## Distance to the site's neighbours, maximum gap near the Fermi level, change in volume per atom and substitution energy calculated for cadmium-doped crystals that contain arsenic

The table below gives distance to the site's neighbours, maximum gap near the Fermi level, change in volume per atom and substitution energy for 9 cadmium-doped crystals that contain arsenic. All values were obtained from PBEsol calculations carried out in the unnamed plane-wave code.

| crystal | crystal structure | defect | mean distance to neighbours (Å) | max. gap near the Fermi level (eV) | change in volume (%) | substitution energy (eV) |
|---|---|---|---|---|---|---|
| Al3In5As4P4 | Cm | Cd-doped, cell of 32 atoms | 2.570 | 0.5 | -0.41 | 0.74 |
| Al2Ga2SbAs3 | Amm2 | Cd-doped, cell of 48 atoms | 2.616 | 0.3 | 0.58 | 0.90 |
| GaIn3AsP3 | Cm | Cd-doped, cell of 32 atoms | 2.527 | 0.4 | -0.28 | 0.84 |
| Al4Ga4As5P3 | Pm | Cd-doped, cell of 32 atoms | 2.533 | 1.0 | 1.11 | 1.24 |
| AlIn5AsP5 | P3m1 | Cd-doped, cell of 48 atoms | 2.559 | 0.6 | 0.63 | 1.36 |
| AlAsN2O | Cc | Cd-doped, cell of 30 atoms | 2.140 | 2.7 | 3.02 | 6.06 |
| Ga3AsP2 | Cmc2_1 | Cd-doped, cell of 24 atoms | 2.503 | 0.8 | 1.53 | 1.31 |
| ZnGa2SiAs4 | I-42m | Cd-doped, cell of 40 atoms | 2.568 | 0.7 | 0.88 | 1.13 |
| AlGa3As2P2 | Cm | Cd-doped, cell of 32 atoms | 2.545 | 1.0 | 1.11 | 1.37 |

Of all entries, Cd-doped AlAsN2O shows the largest change in volume per atom and Cd-doped Al3In5As4P4 the smallest, at 3.02 % and -0.41 % respectively. The maximum gap near the Fermi level and the change in volume per atom broadly rise together: a larger maximum gap near the Fermi level usually goes with a larger change in volume per atom.

An example that departs from the trend is Cd-doped Al3In5As4P4. Its maximum gap near the Fermi level of 0.5 eV lies above the 0.3 eV of Cd-doped Al2Ga2SbAs3, yet its change in volume per atom is smaller: -0.41 % against 0.58 %. Averaged over the 3 crystals that contain indium, the change in volume per atom is -0.02 %. For the remaining crystals, the average is 1.37 %.

The defects are neutral, and their energies are given for atoms exchanged with the pure elements.